The table lists mean nearest-neighbour distance and density of states near the Fermi level for 11 crystals that contain niobium, calculated at the PBE+D3(BJ) level with the unnamed code. Values of mean atomic mass come from the chemical formula rather than from the calculations.

| crystal | mean nearest-neighbour distance (Å) | mean atomic mass (u) | DOS within 0.2 eV of the Fermi level (states/eV per atom) |
|---|---|---|---|
| NbSnTe4 (P2/m) | 2.82 | 120.34 | 0.47 |
| NbTe2 (P6_3/mmc) | 2.79 | 116.04 | 0.81 |
| NbWTe4 (Cm) | 2.73 | 131.19 | 0.52 |
| NbWTeSe3 (P3m1) | 2.60 | 106.88 | 0.68 |
| NbSn2Se2S4 (P3m1) | 2.58 | 68.50 | 0.28 |
| NbSnSe2S2 (P3m1) | 2.57 | 72.28 | 0.41 |
| NbSnSeS3 (P3m1) | 2.56 | 64.46 | 0.52 |
| NbMoSe4 (Cm) | 2.55 | 84.12 | 0.55 |
| NbWSe4 (Cm) | 2.55 | 98.77 | 0.50 |
| NbW2Se3S3 (Cm) | 2.45 | 88.19 | 0.35 |
| NbPF (P-6m2) | 2.42 | 47.63 | 0.43 |

NbSnTe4 has the largest mean nearest-neighbour distance in the table (2.82 Å), and NbPF has the smallest mean nearest-neighbour distance (2.42 Å). In general, the mean nearest-neighbour distance is larger where the mean atomic mass is higher. Compare NbWSe4 with NbSn2Se2S4: the mean atomic mass is 98.77 u against 68.50 u, while the mean nearest-neighbour distance is 2.55 Å against 2.58 Å, so the mean nearest-neighbour distance of NbWSe4 is smaller despite its higher mean atomic mass. Not every crystal listed here has necessarily been made. Some are known only from calculations, which cannot show whether synthesis is possible.